### Table of volume per atom and density for crystals of space group Pmn2_1

We have now calculated the volume per atom and density for 9 crystals of space group Pmn2_1, using PET-OMat-S in UPET, and the results are collected in the table. We did not calculate the mean atomic mass. It is simply worked out from the formula.

```
crystal  mean atomic mass (u)  volume per atom (Å³)  density (g/cm³)
TaPtSi2                108.05                16.025           11.197
Mn2AlBi                 86.46                17.427            8.239
Hf2SiPb                148.07                21.133           11.634
AlTlAsP                 84.31                25.596            5.470
Cd3WN4                  72.14                15.850            7.558
CdSnSb2                118.66                36.537            5.393
HfMnSi2                 72.40                14.359            8.373
FeTeSe                  87.47                18.901            7.685
TaNbCN                  74.97                11.321           10.996
```

The volume per atom is largest for CdSnSb2 and smallest for TaNbCN, with values of 36.537 Å³ and 11.321 Å³. On the whole, the volume per atom follows the mean atomic mass upward, although some crystals may not fit the trend. Compare TaPtSi2 with AlTlAsP. The mean atomic mass is higher for TaPtSi2 (108.05 u against 84.31 u), but the volume per atom of TaPtSi2 is smaller (16.025 Å³ against 25.596 Å³).